# Data brief: band gaps of crystals that contain sodium

Using PBEsol in GPAW, the band gaps were calculated for 14 crystals that contain sodium, and the results are tabulated below. The crystal structures had been relaxed beforehand with PBE. Mean atomic masses are taken from the formulae, not from the calculations.

| crystal | structure | band gap (eV) | mean atomic mass (u) |
|---|---|---|---|
| NaZr2CoCl11 | C2/m | 0.00 | 43.6 |
| KNaPb7 | P3m1 | 0.00 | 168.1 |
| NaLiMn2S4 | Pm | 0.00 | 33.5 |
| NaNb2FeO6 | P4/mmm | 0.00 | 36.1 |
| Na2OsS4 | P-62m | 0.00 | 52.1 |
| Na2PtAs2 | Cmcm | 0.00 | 78.2 |
| NaAlS2 | P3m1 | 0.60 | 28.5 |
| NaSi | I4_1/acd | 0.80 | 25.5 |
| NaMn2InTe4 | I-42m | 1.04 | 94.8 |
| NaLaSn2O6 | Fm-3m | 1.20 | 49.5 |
| BaNaHfBiO6 | F-43m | 1.22 | 64.4 |
| NaBiSe2 | Fd-3m | 1.30 | 97.5 |
| NaLaZr2O6 | Fm-3m | 2.57 | 44.0 |
| NaNO3 | R-3c | 2.97 | 17.0 |

The mean atomic mass does not follow the band gap in any clear way here. Crystals that contain oxygen (5 in the table) average 1.59 eV in band gap, and the rest 0.42 eV.

With PBEsol, calculated band gaps are generally underestimated relative to measurement.